Calculated density and mean nearest-neighbour distance of crystals of two elements

The table collects the calculated density and mean nearest-neighbour distance of 11 crystals of two elements, obtained with PBEsol as implemented in the unnamed plane-wave code.

<table>
<tr><th>crystal</th><th>density (g/cm³)</th><th>mean nearest-neighbour distance (Å)</th></tr>
<tr><td>Th2Cd (I4/mcm)</td><td>11.239</td><td>3.11</td></tr>
<tr><td>InAg2 (Cmcm)</td><td>10.002</td><td>2.90</td></tr>
<tr><td>AlIn (Pm)</td><td>5.541</td><td>2.89</td></tr>
<tr><td>Ag4Pt (Immm)</td><td>12.836</td><td>2.81</td></tr>
<tr><td>Ta3W2 (Fmmm)</td><td>18.039</td><td>2.74</td></tr>
<tr><td>WMo2 (C2/m)</td><td>13.460</td><td>2.72</td></tr>
<tr><td>GeS (WC type)</td><td>4.590</td><td>2.69</td></tr>
<tr><td>Cu2Ru (I4/mmm)</td><td>10.412</td><td>2.53</td></tr>
<tr><td>Ta3C2 (P-3m1)</td><td>14.922</td><td>2.17</td></tr>
<tr><td>WB2 (P6/mmm)</td><td>13.113</td><td>1.96</td></tr>
<tr><td>CO2 (C2/c)</td><td>3.526</td><td>1.38</td></tr>
</table>

No clear relation between mean nearest-neighbour distance and density is apparent in this table.